This entry records the density of states near the Fermi level and defect formation energy of 12 point defects in crystals that contain selenium. The values came from PBE+D3(BJ) calculations run in VASP 6.6.1.

```
crystal     crystal structure                                                                                     defect  DOS within 0.4 eV of the Fermi level (states/eV per atom)  defect formation energy (eV)
NbMoSe2S2                P3m1                 F interstitial, −0.8% biaxial strain in the (0001) plane, cell of 25 atoms                                                       0.21                        −0.420
Pt3Se4S2                P-3m1                                           S-on-Se antisite (site 2 of 2), cell of 36 atoms                                                       0.22                        −0.141
Hf2Te2SeS                P3m1                                                           H interstitial, cell of 25 atoms                                                       0.23                         0.768
NbWTe2Se2                P3m1                                                Te vacancy (next to 3 Nb), cell of 23 atoms                                                       0.26                         1.999
NbMoSe4                 P-6m2                                                Se vacancy (next to 3 Nb), cell of 23 atoms                                                       0.27                         2.590
HfTeSe                   P3m1                                                 Se vacancy (site 3 of 3), cell of 35 atoms                                                       0.35                         4.141
TiSe2               CdI2 type                                                          Li interstitial, cell of 28 atoms                                                       0.35                        −1.769
Nb2W2Se3S5               P3m1                                           S-on-Se antisite (site 2 of 3), cell of 48 atoms                                                       0.37                        −0.578
W2Mo2Te7Se                 Pm                                        Mo vacancy (next to 6 Te and 2 W), cell of 23 atoms                                                       0.45                         2.283
VSnSe4                   P2/m                                                          Cu interstitial, cell of 25 atoms                                                       0.48                        −0.256
V2TeSeS2                 P3m1                                                  V vacancy (next to 6 S), cell of 35 atoms                                                       0.54                         4.652
Nb2TeSe3                 P3m1  Te-on-Se antisite (site 2 of 3), +1% biaxial strain in the (0001) plane, cell of 24 atoms                                                       0.68                         0.583
```

The highest density of states near the Fermi level in the table was found for the Te-on-Se antisite in Nb2TeSe3, at 0.68 states/eV per atom. The lowest density of states near the Fermi level was that of the F interstitial in NbMoSe2S2, at 0.21 states/eV per atom. Comparing the density of states near the Fermi level with the defect formation energy gave no clear pattern for this set.

Each defect was neutral, and its energy referred to exchange of atoms with the pure elements.